Calculated values of ionisation energy and surface energy for 9 films that contain sulfur are collected in the table. All calculations used PBEsol and were run in CP2K 2026.2.

| crystal | crystal structure | film | ionisation energy (eV) | surface energy (J/m²) |
|---|---|---|---|---|
| Zn5Se2S3(11-20) | R3m | 5.8 Å | 5.883 | 0.47 |
| PdSeS(010) | P2_12_12_1 | 5.8 Å | 5.247 | 0.45 |
| YCuSO(11-20) | R3m | 11.4 Å | 4.013 | 0.99 |
| PbS(110) | rock salt | 8.5 Å | 4.501 | 0.40 |
| ZnHgSeS(11-20) | P3m1 | 4.0 Å | 5.767 | 0.20 |
| ZnS(11-20) | R3m | 5.7 Å | 6.150 | 0.54 |
| CrAgS2(11-20) | R3m | 6.9 Å | 4.920 | 0.75 |
| BaSn2PbS4(010) | C2/m | 4.2 Å | 4.379 | 0.27 |
| Pt2Se3S(010) | Cm | 3.7 Å | 5.059 | 0.77 |

The surface energy ranges from 0.20 J/m² for ZnHgSeS(11-20) to 0.99 J/m² for YCuSO(11-20). Between the surface energy and the ionisation energy of these crystals there is no clear connection.